For 11 crystals that contain lead, the formation energy and mean nearest-neighbour distance were computed at the PBE level with GPAW. The results are collected in the table. Unlike the other values, the mean atomic mass follows from the chemical formula.

\begin{tabular}{lrrr}
\hline
crystal & formation energy (eV/atom) & mean nearest-neighbour distance (Å) & mean atomic mass (u) \\
\hline
AgPbF6 (P-1) & -1.59 & 2.0871 & 53.63 \\
Na2GePbS4 (C2/m) & -0.60 & 2.6212 & 56.76 \\
PbTiO3 (R32) & -2.14 & 2.0652 & 60.61 \\
PbSb2O6 (P-31m) & -1.40 & 2.0825 & 60.75 \\
TiSnPb2O6 (P4mm) & -1.83 & 2.0638 & 67.70 \\
Si2Ge3Pb2C (Fmm2) & 0.42 & 2.2326 & 87.56 \\
Pb2ClOF (Cmme) & -1.58 & 2.5413 & 96.97 \\
MgSnPb4S6 (P2/m) & -0.64 & 2.8413 & 97.01 \\
Sn2Pb2SeS3 (P4/mmm) & -0.45 & 2.9868 & 103.37 \\
GePb3Se4 (Pm-3m) & -0.42 & 3.0484 & 126.26 \\
Ta6GaPb (Pm-3) & 0.12 & 2.6916 & 170.33 \\
\hline
\end{tabular}

- The formation energy ranges from −2.14 eV/atom for PbTiO3 to 0.42 eV/atom for Si2Ge3Pb2C.
- Crystals with a larger mean nearest-neighbour distance tend to have a higher formation energy as well.
- Against this trend, the formation energy of MgSnPb4S6 (−0.64 eV/atom) is lower than that of Si2Ge3Pb2C (0.42 eV/atom), even though the mean nearest-neighbour distance of MgSnPb4S6 (2.8413 Å) is larger than that of Si2Ge3Pb2C (2.2326 Å).
- The mean formation energy amounts to −1.74 eV/atom among the 4 crystals that contain oxygen and to −0.45 eV/atom among the rest.